All the values in the table below come from calculations, not measurements: r2SCAN in the unnamed code was used to work out the minimum optical phonon frequency, mean nearest-neighbour distance and minimum direct gap of 14 crystals that contain molybdenum.

| crystal | structure | min. optical phonon at Γ (cm⁻¹) | mean nearest-neighbour distance (Å) | minimum direct gap (eV) |
|---|---|---|---|---|
| CsLiMoO4 | F-43m | −73 | 2.028 | 5.063 |
| Na2MoO4 | spinel | 121 | 1.947 | 4.875 |
| SrMoO4 | I4_1/a | 96 | 1.909 | 4.164 |
| LiGaMo2O8 | P-1 | 71 | 1.798 | 4.010 |
| CaMoO4 | I4_1/a | 113 | 1.888 | 3.806 |
| MoPb2O5 | C2/m | 35 | 1.972 | 3.334 |
| Ba2ZnMoO6 | Fm-3m | 120 | 2.135 | 2.707 |
| HfMoO5 | C2/m | 47 | 1.868 | 2.372 |
| V2MoO8 | Cmm2 | −134 | 1.719 | 1.718 |
| SrMoTeO6 | P312 | −204 | 2.027 | 1.385 |
| MoO3 | ReO3 type | −460 | 1.895 | 1.281 |
| WMoO6 | P4/n | −185 | 1.805 | 1.206 |
| WMoO6 | P4cc | −188 | 1.805 | 1.205 |
| W3MoO12 | Pmm2 | −221 | 1.810 | 0.685 |

The minimum direct gap ranges from 0.685 eV for W3MoO12 up to 5.063 eV for CsLiMoO4. Broadly speaking, where the minimum direct gap is larger, the minimum optical phonon frequency is higher as well. Compare CsLiMoO4 with Ba2ZnMoO6. Although CsLiMoO4 has the larger minimum direct gap of the two (5.063 eV and 2.707 eV), its minimum optical phonon frequency of −73 cm⁻¹ is lower than the 120 cm⁻¹ of Ba2ZnMoO6. A word on reading the table: phonon frequencies listed as negative are really imaginary frequencies. Whenever one appears, the structure is not stable in this form.